Data on crystals of the CsCl type: maximum zone-centre phonon frequency without LO shift and lattice parameter a

The following data cover 9 crystals of the CsCl type. Their maximum zone-centre phonon frequency without LO shift and lattice parameter a were calculated with WC, using GPAW 26.7.0.

\begin{tabular}{lrr}
\hline
crystal & max. phonon at Γ, no LO shift (cm⁻¹) & a (Å) \\
\hline
GaRu & 218 & 3.00 \\
MgIn & 173 & 3.56 \\
GaAg & 120 & 3.24 \\
GaIr & 178 & 3.03 \\
YCu & 146 & 3.43 \\
GaCo & 239 & 2.86 \\
CdAg & 138 & 3.31 \\
MgAg & 207 & 3.29 \\
YHg & 102 & 3.67 \\
\hline
\end{tabular}

Crystals with a larger lattice parameter a tend to have a lower maximum zone-centre phonon frequency without LO shift. MgIn is an exception: its lattice parameter a is larger than that of GaAg (3.56 Å against 3.24 Å), yet its maximum zone-centre phonon frequency without LO shift is higher (173 cm⁻¹ against 120 cm⁻¹). The lattice parameter a of CdAg, 3.31 Å, is close to that of MgAg, 3.29 Å. Their maximum zone-centre phonon frequencies without LO shift, however, are 138 cm⁻¹ and 207 cm⁻¹. The mean lattice parameter a is 3.03 Å for the 4 crystals that contain gallium and 3.45 Å for the remainder. The largest lattice parameter a in the table belongs to YHg, at 3.67 Å, and the smallest to GaCo, at 2.86 Å.